# Effective electron mass and volume per atom for a set of crystals that contain lead

The table lists the effective electron mass and volume per atom of 16 crystals that contain lead, calculated with revTPSS in VASP.

| crystal | structure | electron mass (mₑ) | volume per atom (Å³) |
|---|---|---|---|
| BaSn2PbO6 | I4mm | 0.22 | 14.04 |
| ZrSnPb2O6 | R3m | 0.33 | 14.38 |
| Sr2PbO4 | I4/mmm | 0.38 | 16.59 |
| HfSnPb2O6 | P4/mmm | 0.27 | 13.77 |
| CdPbSeS | R3m | 0.22 | 24.44 |
| RbPbI2Br | Pmmm | 0.52 | 45.30 |
| HfPbO3 | cubic perovskite | 0.26 | 14.06 |
| SnPb4Te5 | I4/mmm | 0.13 | 33.69 |
| MgPbTeSe | P3m1 | 0.43 | 35.03 |
| CaMoPb2O6 | Fm-3m | 0.70 | 14.34 |
| BaSn2PbO6 | Amm2 | 0.33 | 14.20 |
| GePbTeS | R3m | 0.15 | 26.64 |
| SnPbO3 | cubic perovskite | 0.24 | 13.81 |
| Ba2ZrPbO6 | Fm-3m | 0.37 | 15.49 |
| PbZrO3 | cubic perovskite | 0.26 | 14.47 |
| Zn2Hg2PbS5 | Imm2 | 0.44 | 24.39 |

Highest value of effective electron mass: CaMoPb2O6, 0.70 mₑ. Lowest value: SnPb4Te5, 0.13 mₑ. The effective electron mass does not follow the volume per atom in any evident way in this table. HfPbO3 and CaMoPb2O6 have nearly the same volume per atom (14.06 Å³ and 14.34 Å³) but clearly different values of effective electron mass (0.26 mₑ and 0.70 mₑ).